## The volume per atom, band gap and density of crystals that contain aluminium

Below are the volume per atom, band gap and density of 8 crystals that contain aluminium. None of these numbers comes from experiment. They were all calculated in Quantum ESPRESSO at the PBEsol level.

| crystal | structure | volume per atom (Å³) | band gap (eV) | density (g/cm³) |
|---|---|---|---|---|
| Al5Sb2As3 | Cm | 25.2 | 1.0 | 4.0 |
| AlInBi2 | R3m | 34.9 | 0.0 | 6.7 |
| Al2Ni | C2/m | 13.2 | 0.0 | 4.7 |
| Al4GaAs3P2 | I-4m2 | 21.8 | 1.4 | 3.5 |
| AlGa2InSb4 | R3m | 30.2 | 0.0 | 5.3 |
| AlAg | CsCl type | 16.1 | 0.0 | 6.9 |
| Ba3AlO5 | I4/mcm | 16.6 | 0.0 | 5.8 |
| HfAlB4 | Pmmm | 9.1 | 0.0 | 7.5 |

Now compare density and band gap. Crystals with a higher density mostly have a smaller band gap. This is a tendency, not a strict rule. For HfAlB4 the density is 7.5 g/cm³. No crystal in the table goes above that. For Al4GaAs3P2 it is 3.5 g/cm³, and none goes below. Band gaps calculated with PBEsol are usually smaller than measured ones.